**Computed change in volume per atom and maximum atomic spin moment of point defects in crystals that contain silicon**

For 8 point defects in crystals that contain silicon, the change in volume per atom and maximum atomic spin moment given here were obtained from calculations with PBEsol, performed in VASP 6.6.1.

| crystal | crystal structure | defect | change in volume (%) | max. spin moment of an atom (μB) |
|---|---|---|---|---|
| WSiC2 | R3m | 25% Fe | -2.556 | 2.03 |
| Si3N4 | P31c | Sb-doped, cell of 28 atoms | 4.785 | 0.22 |
| Fe2Co6NiSi3 | P-3m1 | 11.1% Ge | 0.548 | 2.73 |
| CaSi2 | R-3m | Ti-doped, cell of 24 atoms | -3.719 | 0.82 |
| SnSiO4 | P2_1 | Ga-doped, cell of 24 atoms | 2.608 | 0.12 |
| SiO2 | P3_221 | 5.56% N | 0.715 | 0.54 |
| Tl2SiF6 | Fm-3m | Hg-doped, cell of 36 atoms | -1.437 | 0.52 |
| SiGeO4 | I-4 | Sb-doped, cell of 30 atoms | 2.196 | 0.23 |

The values of the change in volume per atom span the interval between -3.719 %, found for Ti-doped CaSi2, and 4.785 %, found for Sb-doped Si3N4. Crystals with a larger maximum atomic spin moment generally have a smaller change in volume per atom, although the relation is not strict. Fe2Co6NiSi3 with 11.1% Ge and Ti-doped CaSi2 do not follow the tendency. The maximum atomic spin moment is 2.73 μB for Fe2Co6NiSi3 with 11.1% Ge and 0.82 μB for Ti-doped CaSi2, so larger for Fe2Co6NiSi3 with 11.1% Ge, while the change in volume per atom of Fe2Co6NiSi3 with 11.1% Ge (0.548 %) is larger than that of Ti-doped CaSi2 (-3.719 %).